**Computed values for crystals that contain sulfur: minimum direct gap, effective hole mass and mean nearest-neighbour distance**

Below, the minimum direct gap, effective hole mass and mean nearest-neighbour distance of 17 crystals that contain sulfur are shown. These values were obtained from r2SCAN calculations in VASP. Unlike the other columns, the mean atomic mass is taken from the formula. No calculation is needed for it.

| crystal | structure | minimum direct gap (eV) | mean atomic mass (u) | hole mass (mₑ) | mean nearest-neighbour distance (Å) |
|---|---|---|---|---|---|
| AlGaTeS2 | Pmm2 | 2.727 | 57.7 | 1.93 | 2.34 |
| Na2GeS3 | Cmc2_1 | 3.047 | 35.8 | 1.36 | 2.39 |
| Si2Sn2SO7 | Cm | 1.547 | 36.5 | 1.12 | 1.73 |
| ZnAg2SiS4 | I-42m | 1.788 | 54.7 | 1.09 | 2.27 |
| ZnPb3Se2S2 | Cm | 1.695 | 113.6 | 0.64 | 2.57 |
| CuBSeS | P-4 | 1.841 | 46.3 | 0.62 | 2.08 |
| Mg4Te3S | Cm | 2.454 | 64.0 | 0.56 | 2.63 |
| AlCuSeS | Pmm2 | 1.563 | 50.4 | 0.55 | 2.31 |
| La2Se2S | P-3m1 | 2.165 | 93.6 | 0.43 | 2.97 |
| ZrTiS4 | Pmmn | 0.989 | 44.6 | 0.40 | 2.42 |
| ZnHg2PbS4 | R3m | 0.779 | 100.2 | 0.37 | 2.52 |
| Cd5HgSeS5 | Cm | 1.098 | 83.5 | 0.34 | 2.56 |
| ZnAlAsS | R3m | 1.814 | 49.8 | 0.31 | 2.36 |
| ScInS2 | R-3m | 1.550 | 56.0 | 0.29 | 2.74 |
| Cd6Te3Se2S | P3m1 | 0.524 | 103.9 | 0.25 | 2.69 |
| Cd4Hg2Se3S3 | P3m1 | 0.369 | 98.7 | 0.21 | 2.59 |
| Pb5Te4S | I4/mmm | 0.667 | 157.8 | 0.13 | 3.13 |

The effective hole mass ranges from 0.13 mₑ for Pb5Te4S to 1.93 mₑ for AlGaTeS2. The minimum direct gap and the effective hole mass tend to rise together. A larger minimum direct gap is mostly found with a larger effective hole mass. One exception is La2Se2S compared with Si2Sn2SO7: La2Se2S has the larger minimum direct gap of the two (2.165 eV against 1.547 eV), yet its effective hole mass is smaller (0.43 mₑ against 1.12 mₑ). Mg4Te3S and ZnAg2SiS4 form a further exception. Minimum direct gap: 2.454 eV for Mg4Te3S, 1.788 eV for ZnAg2SiS4. So the larger minimum direct gap belongs to Mg4Te3S. Effective hole mass: 0.56 mₑ for Mg4Te3S, 1.09 mₑ for ZnAg2SiS4. Against the tendency, the effective hole mass of Mg4Te3S is smaller. Averaged over the 3 crystals that contain cadmium, the effective hole mass is 0.27 mₑ. Averaged over the others, it is 0.70 mₑ. For Si2Sn2SO7, the minimum direct gap is 1.547 eV, and for ScInS2, 1.550 eV. These are nearly the same. The effective hole mass values, 1.12 mₑ and 0.29 mₑ, are not.

The calculations leave open whether all of these crystals can be made. Some are known only on paper.